# Crystals of two elements: calculated density and volume per atom

The following table contains calculated density and volume per atom for 19 crystals of two elements. All calculations used PBEsol and were run in VASP 6.6.1.

```json
[
  {"crystal": "NiGe", "structure": "P4/mmm", "density (g/cm³)": 8.7, "volume per atom (Å³)": 12.6},
  {"crystal": "KCl", "structure": "Cm", "density (g/cm³)": 2.4, "volume per atom (Å³)": 26.3},
  {"crystal": "SrO", "structure": "R3m", "density (g/cm³)": 4.0, "volume per atom (Å³)": 21.3},
  {"crystal": "ZrIn", "structure": "R-3m", "density (g/cm³)": 7.7, "volume per atom (Å³)": 22.2},
  {"crystal": "InSe", "structure": "P6_3/mmc", "density (g/cm³)": 5.5, "volume per atom (Å³)": 29.5},
  {"crystal": "LaHg", "structure": "CsCl type", "density (g/cm³)": 9.9, "volume per atom (Å³)": 28.3},
  {"crystal": "Ga8N7", "structure": "P1", "density (g/cm³)": 6.0, "volume per atom (Å³)": 12.0},
  {"crystal": "BiN", "structure": "NiAs type", "density (g/cm³)": 11.1, "volume per atom (Å³)": 16.7},
  {"crystal": "Ag3Au", "structure": "Cu3Au type", "density (g/cm³)": 12.9, "volume per atom (Å³)": 16.8},
  {"crystal": "CrO2", "structure": "R3m", "density (g/cm³)": 4.6, "volume per atom (Å³)": 10.0},
  {"crystal": "MnS", "structure": "rock salt", "density (g/cm³)": 4.8, "volume per atom (Å³)": 15.1},
  {"crystal": "K3Ba", "structure": "Fm-3m", "density (g/cm³)": 1.5, "volume per atom (Å³)": 68.9},
  {"crystal": "HgSb", "structure": "zinc blende", "density (g/cm³)": 8.2, "volume per atom (Å³)": 32.8},
  {"crystal": "CaS", "structure": "rock salt", "density (g/cm³)": 2.7, "volume per atom (Å³)": 22.4},
  {"crystal": "TiSe2", "structure": "CdI2 type", "density (g/cm³)": 5.5, "volume per atom (Å³)": 20.7},
  {"crystal": "In3Se", "structure": "Cu3Au type", "density (g/cm³)": 6.9, "volume per atom (Å³)": 25.5},
  {"crystal": "GaSb3", "structure": "I4/mmm", "density (g/cm³)": 7.4, "volume per atom (Å³)": 24.2},
  {"crystal": "WGe", "structure": "rock salt", "density (g/cm³)": 12.8, "volume per atom (Å³)": 16.6},
  {"crystal": "Ni5Si8", "structure": "Pm-3m", "density (g/cm³)": 5.3, "volume per atom (Å³)": 12.5}
]
```

We find no consistent trend linking the density to the volume per atom among the entries listed. Density follows directly from the mean atomic mass and the volume per atom: dividing the former (in u) by the latter (in Å³) and multiplying by 1.6605 yields g/cm³. A similar volume per atom does not imply a similar density: ZrIn and CaS have a volume per atom of 22.2 Å³ and 22.4 Å³ respectively, whereas their densities are 7.7 g/cm³ and 2.7 g/cm³.